Values of surface energy relative to the bulk and H2, minimum direct gap and ionisation energy are given for 6 films with (001) faces that contain germanium. All were obtained from PBE calculations performed with GPAW 26.7.0.

| crystal | crystal structure | film | surface energy against bulk and H2 (J/m²) | minimum direct gap (eV) | ionisation energy (eV) |
|---|---|---|---|---|---|
| SiGe2(001) | Cmcm | 9.9 Å, H-capped | 0.2 | 0.51 | 4.431 |
| Ge(001) | diamond | 10.1 Å, H-capped | 0.6 | 0.92 | 4.779 |
| Si2Ge(001) | C2/c | 16.2 Å, H-capped | 0.2 | 0.68 | 4.422 |
| SiGe(001) | Pmma | 5.6 Å, H-capped | 0.7 | 1.88 | 5.258 |
| Si3Ge(001) | C2/m | 20.0 Å, H-capped | 0.5 | 1.00 | 4.606 |
| SiGeSn2(001) | C2/m | 15.0 Å, H-capped | 0.7 | 0.24 | 4.435 |

The table shows a tendency for the ionisation energy to rise with the surface energy relative to the bulk and H2. SiGeSn2(001) and Ge(001) are one exception. SiGeSn2(001) has the higher surface energy relative to the bulk and H2 of the two, 0.7 J/m² compared with 0.6 J/m², while its ionisation energy, 4.435 eV, is lower than that of Ge(001), 4.779 eV. The ionisation energy is highest for SiGe(001), at 5.258 eV, and lowest for Si2Ge(001), at 4.422 eV.